# Computed Fermi velocity and density of states near the Fermi level, crystals with the rock-salt structure

FLEUR MaX-R8.1 was used with revPBE to calculate the Fermi velocity and density of states near the Fermi level of the 12 crystals with the rock-salt structure tabulated below. The calculations use structures previously relaxed with a different method, PBE. Mean atomic masses are included for reference and are derived from the formulae, not from the calculations.

| crystal | mean Fermi velocity (×10⁵ m/s) | DOS within 0.2 eV of the Fermi level (states/eV per atom) | mean atomic mass (u) |
|---|---|---|---|
| CoO | 1.0 | 2.0 | 37 |
| NbP | 6.6 | 0.8 | 62 |
| CaSi | 3.0 | 2.0 | 34 |
| NiO | 2.7 | 0.4 | 37 |
| LaS | 6.8 | 0.6 | 85 |
| YS | 8.6 | 0.5 | 60 |
| TiN | 7.0 | 0.4 | 31 |
| ZrN | 10.2 | 0.3 | 53 |
| MnS | 5.4 | 0.5 | 43 |
| ScS | 7.1 | 0.5 | 39 |
| HfN | 10.6 | 0.3 | 96 |
| InP | 6.9 | 0.6 | 73 |

Of the crystals listed, CoO has the lowest Fermi velocity (1.0 ×10⁵ m/s) and HfN the highest (10.6 ×10⁵ m/s). Sorting the table by density of states near the Fermi level shows that the Fermi velocity is mostly lower where the density of states near the Fermi level is higher, though not in every case.

InP and NiO go against this tendency. The density of states near the Fermi level of InP is higher (0.6 states/eV per atom compared with 0.4 states/eV per atom), but its Fermi velocity, at 6.9 ×10⁵ m/s, is higher than the 2.7 ×10⁵ m/s of NiO. The series TiN 7.0 ×10⁵ m/s, ZrN 10.2 ×10⁵ m/s, HfN 10.6 ×10⁵ m/s replaces one element by the next member of its group each time, and the Fermi velocity increases throughout. The 3 crystals that contain nitrogen have a mean Fermi velocity of 9.3 ×10⁵ m/s. For the remaining entries the mean is 5.3 ×10⁵ m/s.